Crystals that contain phosphorus: shear modulus and bulk modulus

This table holds calculated shear modulus and bulk modulus for 18 crystals that contain phosphorus. The calculations used PBEsol and were run in the unnamed code.

| crystal | shear modulus (GPa) | bulk modulus (GPa) |
|---|---|---|
| Al3CuP2Se2 (P-4m2) | 35.73 | 80.23 |
| Al3GaIn2P6 (P31m) | 40.43 | 79.41 |
| K4PCl (R-3m) | 6.20 | 11.05 |
| K4PbP2 (R-3m) | 7.67 | 14.54 |
| Ag2AsPN4 (I-4) | 60.77 | 170.57 |
| Ga4Sb3P (P-43m) | 34.15 | 57.37 |
| Mg2GeSnAs3P (P1) | 24.17 | 56.12 |
| ThP (CsCl type) | 51.99 | 115.15 |
| Na2Ag7P3 (C2/m) | 9.53 | 26.93 |
| In3SbP2 (I-4m2) | 26.09 | 56.52 |
| Ga4In3P7 (R3m) | 41.31 | 74.79 |
| Na4Mg4Sb3P (Cm) | 12.57 | 20.79 |
| Al3Ga2InAs5P (Cm) | 37.71 | 70.00 |
| Mo3As2P (P-62c) | 121.42 | 212.96 |
| Th2AsP (P4/mmm) | 48.86 | 110.57 |
| Y2TaP3O (Immm) | 48.46 | 119.12 |
| In6As5P (P3m1) | 26.54 | 57.27 |
| AlIn3SbAsP2 (Pmm2) | 29.56 | 60.47 |

Crystals with a higher bulk modulus mostly have a higher shear modulus as well. An exception: Al3CuP2Se2 has a higher bulk modulus than Ga4In3P7 (80.23 GPa against 74.79 GPa), yet its shear modulus of 35.73 GPa is lower than the 41.31 GPa of Ga4In3P7. For Mo3As2P the bulk modulus is 212.96 GPa, the highest value here. For K4PCl it is 11.05 GPa, the lowest value.